### Crystals of space group I4/mmm that contain arsenic: density of states near the Fermi level, density and volume per atom

For 8 crystals of space group I4/mmm that contain arsenic, the table gives density of states near the Fermi level, density and volume per atom. The values come from PBE calculations run in VASP 6.6.1. Only the mean atomic mass is not calculated. It is fixed by the formula.

```
crystal	DOS within 0.2 eV of the Fermi level (states/eV per atom)	density (g/cm³)	mean atomic mass (u)	volume per atom (Å³)
AsP4	0.37	3.70	39.8	17.86
BaMgAs	0.56	4.02	78.9	32.55
BaSrAs	0.45	4.63	100.0	35.82
BaCr2As2	0.73	5.90	78.2	22.00
SrAg2As2	0.38	6.62	90.6	22.75
BaCo2As2	0.72	6.72	81.0	20.03
Sn4As	0.56	6.95	110.0	26.29
BaPd2As2	0.46	7.57	100.0	21.92
```

Crystals with a higher density mostly have a higher mean atomic mass as well. The trend does not hold for BaCo2As2 and BaSrAs. Although the density of BaCo2As2 is higher (6.72 g/cm³ versus 4.63 g/cm³), its mean atomic mass is lower (81.0 u versus 100.0 u). More space per atom accounts for the difference. With 35.82 Å³ per atom against 20.03 Å³ for BaCo2As2, BaSrAs ends up less dense, although its atoms are heavier. The density is highest for BaPd2As2 and lowest for AsP4, at 7.57 g/cm³ and 3.70 g/cm³ respectively.